**Table of volume per atom and formation energy for crystals of space group Cmmm**

This table lists the volume per atom and formation energy of 16 crystals of space group Cmmm, as calculated with PBEsol in VASP. Unlike the other columns, the mean atomic mass comes directly from the formula.

```
crystal     volume per atom (Å³)  formation energy (eV/atom)  mean atomic mass (u)
ZrSiO4                      10.3                       −2.97                  30.6
TiTaO4                      11.1                       −2.96                  48.8
TiSiO4                       9.1                       −2.93                  23.3
Ca4TiRuO8                   12.3                       −2.70                  31.2
Si3SnO8                      8.9                       −2.45                  27.6
SbPO4                       10.8                       −1.44                  36.1
Nb2Al2CN3                    9.9                       −0.86                  36.7
MgHg3O4                     13.3                       −0.81                  86.3
Al4NiCuIr2                  12.9                       −0.70                  76.8
TlSbI4                      44.4                       −0.57                 139.0
ZrTiNi8As4                  12.7                       −0.55                  64.9
ScNiPt4                     16.1                       −0.51                 147.3
CoNi4Si5                    10.9                       −0.43                  43.4
YNi2Rh3                     15.0                       −0.28                  85.8
MnFe2Ni5                    10.8                       −0.02                  57.5
Hf2Ag                       19.5                        0.08                 155.0
```

The table shows a tendency for a higher mean atomic mass to go along with a higher formation energy. Compared with CoNi4Si5, MgHg3O4 has the higher mean atomic mass (86.3 u against 43.4 u), yet its formation energy, at −0.81 eV/atom against −0.43 eV/atom, is lower. The 7 crystals that contain oxygen have a mean formation energy of −2.32 eV/atom, the others one of −0.43 eV/atom. Formation energy ranges from −2.97 eV/atom for ZrSiO4 to 0.08 eV/atom for Hf2Ag.